# Electron affinity, ionisation energy and band gap of films with (110) faces

Each row is one of 14 films with (110) faces. The columns give electron affinity, ionisation energy and band gap. Every value was calculated with LDA, using GPAW.

```
crystal        crystal structure                     film  electron affinity (eV)  ionisation energy (eV)  band gap (eV)
MgO(110)             zinc blende                    6.4 Å                     3.0                    5.90           2.94
SiC(110)             zinc blende          6.1 Å, H-capped                     3.0                    5.32           2.37
Si2N2O(110)                    –   14 Å, N at the surface                     3.2                    6.96           3.73
ZnTe(110)            zinc blende                    8.5 Å                     3.4                    5.30           1.85
Sn(110)                  diamond          7.1 Å, H-capped                     4.0                    4.76           0.77
SiO2(110)               P4_12_12                   10.5 Å                     4.0                    6.72           2.73
AlP(110)             zinc blende                    3.8 Å                     4.0                    6.20           2.19
BeSe(110)            zinc blende                    9.0 Å                     4.1                    6.11           2.02
Si6PN5O3(110)                  –   14 Å, P at the surface                     4.1                    5.97           1.87
AlAgTe2(110)               I-42d                    8.8 Å                     4.2                    5.52           1.33
InSb(110)                      –  11 Å, Sb at the surface                     4.2                    4.71           0.52
GaAs(110)                      –   8 Å, As at the surface                     4.2                    5.24           1.00
GaP(110)             zinc blende                    7.7 Å                     4.4                    5.55           1.10
CsAg2Cl3(110)                  –   8 Å, Ag at the surface                     6.7                    7.18           0.45
```

At the top of the band gap range is Si2N2O(110), with 3.73 eV. At the bottom is CsAg2Cl3(110), with 0.45 eV. The band gap and the electron affinity tend to move in opposite directions. Crystals with a larger band gap mostly have a smaller electron affinity. AlAgTe2(110) and Sn(110) form an exception. AlAgTe2(110) has a larger band gap (1.33 eV against 0.77 eV). Its electron affinity is larger all the same (4.2 eV against 4.0 eV). One more case is SiO2(110) against ZnTe(110). For band gap, SiO2(110) has 2.73 eV and ZnTe(110) has 1.85 eV. For electron affinity, SiO2(110) has 4.0 eV and ZnTe(110) has 3.4 eV. SiO2(110) thus combines the larger band gap with the larger electron affinity. Mean band gap: 2.82 eV for the 4 crystals that contain oxygen, 1.36 eV for all others.